### Computed values for crystals of space group Fm-3m that contain cobalt: maximum zone-centre phonon frequency without LO shift, lattice parameter a and Young's modulus

Below, 15 crystals of space group Fm-3m that contain cobalt are compared by their maximum zone-centre phonon frequency without LO shift, lattice parameter a and Young's modulus, each calculated with PET-OMat-S as implemented in UPET 0.3.1.

| crystal | max. phonon at Γ, no LO shift (cm⁻¹) | a (Å) | Young's modulus (GPa) |
|---|---|---|---|
| Cs2NaCoF6 | 454 | 8.77 | 42.26 |
| K2InCoF6 | 413 | 8.67 | 58.99 |
| MnCo6O8 | 528 | 8.55 | 161.37 |
| K2CoAgF6 | 513 | 8.50 | 38.95 |
| RbKCo2F6 | 480 | 8.31 | 85.74 |
| HfCoF6 | 655 | 8.10 | 84.74 |
| CoSnF6 | 606 | 8.09 | 84.96 |
| CoWPb2O6 | 799 | 8.08 | 128.72 |
| Ca2CoWO6 | 877 | 7.91 | 168.95 |
| La2MnCoO6 | 787 | 7.81 | 162.06 |
| La2FeCoO6 | 700 | 7.74 | 241.31 |
| CoNi6Pt | 292 | 7.17 | 245.81 |
| Co7W | 270 | 7.13 | 263.62 |
| MnFeCo6 | 282 | 7.07 | 185.28 |
| FeCoNi6 | 296 | 7.03 | 236.90 |

There is a general trend for the lattice parameter a to be smaller where the Young's modulus is higher. MnCo6O8 does not fit this tendency: its Young's modulus is higher than that of HfCoF6 (161.37 GPa against 84.74 GPa), yet its lattice parameter a is larger (8.55 Å against 8.10 Å). K2InCoF6 and K2CoAgF6 also go against the tendency. With 58.99 GPa, K2InCoF6 has the higher Young's modulus of the two (K2CoAgF6: 38.95 GPa), but its lattice parameter a of 8.67 Å is larger than the 8.50 Å found for K2CoAgF6. The Young's modulus spans from 38.95 GPa for K2CoAgF6 up to 263.62 GPa for Co7W. Not all of these crystals need be possible to make, and calculations of this kind cannot settle the question. Some exist only on paper.